Below you will find 17 crystals of the WC type, together with their density and volume per atom. These numbers were calculated using GPAW and PBE. The mean atomic mass is fixed by the formula alone, so it does not depend on the calculations.

| crystal | density (g/cm³) | mean atomic mass (u) | volume per atom (Å³) |
|---|---|---|---|
| LuY | 7.1 | 132 | 30.998 |
| TaSn | 8.6 | 150 | 29.008 |
| LiHf | 7.4 | 93 | 20.915 |
| ZrGa | 6.7 | 80 | 19.982 |
| AgRu | 11.1 | 104 | 15.657 |
| TiS | 4.5 | 40 | 14.898 |
| PdRh | 11.8 | 105 | 14.780 |
| FePd | 9.7 | 81 | 13.946 |
| NiPt | 15.4 | 127 | 13.650 |
| CuIr | 15.7 | 128 | 13.552 |
| LiRh | 6.7 | 55 | 13.544 |
| InN | 7.9 | 64 | 13.482 |
| FeCo | 8.3 | 57 | 11.462 |
| MoB | 7.8 | 53 | 11.412 |
| FeNi | 8.4 | 57 | 11.363 |
| BP | 3.3 | 21 | 10.420 |
| CrC | 6.4 | 32 | 8.306 |

The largest volume per atom in this table is that of LuY, 30.998 Å³, while the smallest is that of CrC, 8.306 Å³. In most cases, a crystal whose mean atomic mass is higher also has a larger volume per atom. Not every pair follows this. The volume per atom of CuIr (13.552 Å³) is smaller than that of ZrGa (19.982 Å³), even though CuIr has a higher mean atomic mass, 128 u against 80 u. We see this again for InN and TiS. Here InN has the higher mean atomic mass, 64 u compared with 40 u for TiS. Even so, its volume per atom is smaller, at 13.482 Å³ as opposed to 14.898 Å³.